**Computed layer spacing, energy above the bulk and mean nearest-neighbour distance for sheets that contain magnesium**

The table lists the calculated layer spacing, energy above the bulk and mean nearest-neighbour distance of 12 sheets that contain magnesium. All values were obtained with PET-OMat-S+D3(BJ) in UPET.

```
crystal       form  layer spacing (Å)  energy above the bulk (J/m²)  mean nearest-neighbour distance (Å)
MgMn2O8   3 layers              5.741                         0.212                                1.644
MgSn2O3   2 layers              4.620                         0.382                                2.064
MgPSe3    2 layers              6.667                         0.330                                2.313
MgZnCl4   2 layers              5.841                         0.213                                2.481
Mg2ZnCl6  2 layers              5.861                         0.211                                2.488
MgCl2     4 layers              5.842                         0.216                                2.503
CaMg2Cl6  2 layers              5.847                         0.206                                2.529
CaMgCl4   2 layers              5.834                         0.204                                2.556
MgBr2     3 layers              6.252                         0.215                                2.674
Mg2SnBr6  2 layers              6.313                         0.195                                2.719
MgCdI4    2 layers              6.860                         0.217                                2.939
MgPb3I8   2 layers              6.952                         0.198                                3.106
```

Of the crystals listed, MgPb3I8 has the largest layer spacing (6.952 Å) and MgSn2O3 the smallest layer spacing (4.620 Å). The mean nearest-neighbour distances and layer spacings in the table are broadly correlated: crystals with a larger mean nearest-neighbour distance mostly show a larger layer spacing. An exception to this trend is CaMgCl4: its mean nearest-neighbour distance is larger than that of MgPSe3 (2.556 Å vs 2.313 Å), yet its layer spacing is smaller (5.834 Å vs 6.667 Å).